For 12 point defects in crystals that contain gallium, the outward shift of the neighbours and maximum shift of a host atom were calculated with PBEsol in GPAW. The values are given below.

| crystal | crystal structure | defect | mean outward shift of neighbours (Å) | max. shift of a host atom (Å) |
|---|---|---|---|---|
| AlGa3Sb3As | R3m | As vacancy, cell of 31 atoms | -0.55 | 2.107 |
| GaInS2 | Pmn2_1 | Ga vacancy, cell of 31 atoms | -0.18 | 0.821 |
| GaInAs2 | R3m | Ga vacancy, cell of 27 atoms | -0.27 | 0.524 |
| AlGa5As6 | P3m1 | As vacancy (site 2 of 6), cell of 35 atoms | -0.32 | 0.446 |
| YGa3 | P6_3/mmc | Y-on-Ga antisite, cell of 24 atoms | 0.04 | 0.320 |
| CsGaS2 | C2/c | S vacancy, cell of 31 atoms | -0.17 | 0.296 |
| LiGaS2 | P3m1 | Li-on-Ga antisite, cell of 36 atoms | 0.07 | 0.228 |
| Ga3In4As7 | C2 | In-on-Ga antisite (site 2 of 2), cell of 28 atoms | 0.13 | 0.133 |
| Ga3AlAs4 | I222 | Al-on-As antisite, +0.5% biaxial strain in the (100) plane, cell of 32 atoms | 0.06 | 0.121 |
| GaAs | zinc blende | As-on-Ga antisite, cell of 32 atoms | 0.12 | 0.120 |
| Ga3Bi2As | Imm2 | Ga-on-As antisite, cell of 30 atoms | -0.03 | 0.117 |
| GaAlAs2 | R3m | Al-on-Ga antisite, cell of 28 atoms | -0.01 | 0.006 |

The outward shift of the neighbours ranges from -0.55 Å for the As vacancy in AlGa3Sb3As to 0.13 Å for the In-on-Ga antisite in Ga3In4As7. The outward shift of the neighbours and the maximum shift of a host atom tend to move in opposite directions. Against the tendency, the maximum shift of a host atom of the Li-on-Ga antisite in LiGaS2 is larger than that of the Ga-on-As antisite in Ga3Bi2As (0.228 Å against 0.117 Å), although the Li-on-Ga antisite in LiGaS2 has the larger outward shift of the neighbours (0.07 Å against -0.03 Å).